Here we look at 6 crystals that contain gallium. Their minimum direct gap and effective electron mass, given in the table, come from calculations with PBE+D3(BJ) carried out in CP2K 2026.2. We start from structures that had already been relaxed with PBE. The mean atomic mass is simply obtained from the formula of each crystal, not from the calculations.

```
crystal    structure  minimum direct gap (eV)  electron mass (mₑ)  mean atomic mass (u)
Al2GaAsN2       P2_1                     2.01               0.180                 37.77
Ga2CdO4       spinel                     1.68               0.184                 45.12
LuGa3O6           Cm                     2.07               0.259                 48.01
Rb3GaP2         C2/c                     1.18               0.316                 64.68
Cs3GaP2         C2/c                     1.16               0.328                 88.40
K3GaP2          C2/c                     1.42               0.330                 41.49
```

The effective electron mass and the minimum direct gap tend to move in opposite directions: where the effective electron mass is larger, the minimum direct gap is usually smaller. LuGa3O6 and Al2GaAsN2 go against this tendency. LuGa3O6 has the larger effective electron mass (0.259 mₑ against 0.180 mₑ), yet its minimum direct gap is larger: 2.07 eV against 2.01 eV. Of all the crystals in the table, LuGa3O6 has the largest minimum direct gap, 2.07 eV, and Cs3GaP2 the smallest, 1.16 eV.